# Ionisation energy, electron affinity and band gap computed for sheets that contain silicon

For 7 sheets that contain silicon, ionisation energy, electron affinity and band gap were calculated with PBE+D3(BJ) using Quantum ESPRESSO 7.5. The results are given below.

```
crystal           form  ionisation energy (eV)  electron affinity (eV)  band gap (eV)
Si2CO2        2 layers                    7.12                    4.43            2.7
Si3As2O9  single layer                    6.79                    1.50            5.3
Hg2SiO4   single layer                    6.65                    3.86            2.8
SiSn3S8       2 layers                    6.55                    5.36            1.2
SiS2          2 layers                    6.45                    3.25            3.2
SiGeP2    single layer                    5.69                    4.10            1.6
SiP           2 layers                    5.45                    4.01            1.4
```

The largest value of band gap is found for Si3As2O9, the smallest for SiSn3S8. The two values are 5.3 eV and 1.2 eV. In general, where the band gap is larger, the electron affinity is smaller. Compare Si2CO2 (band gap 2.7 eV, electron affinity 4.43 eV) with SiP (band gap 1.4 eV, electron affinity 4.01 eV). Here the crystal with the larger band gap has the larger electron affinity. The 3 crystals that contain oxygen have a mean band gap of 3.6 eV. The others have a mean of 1.9 eV.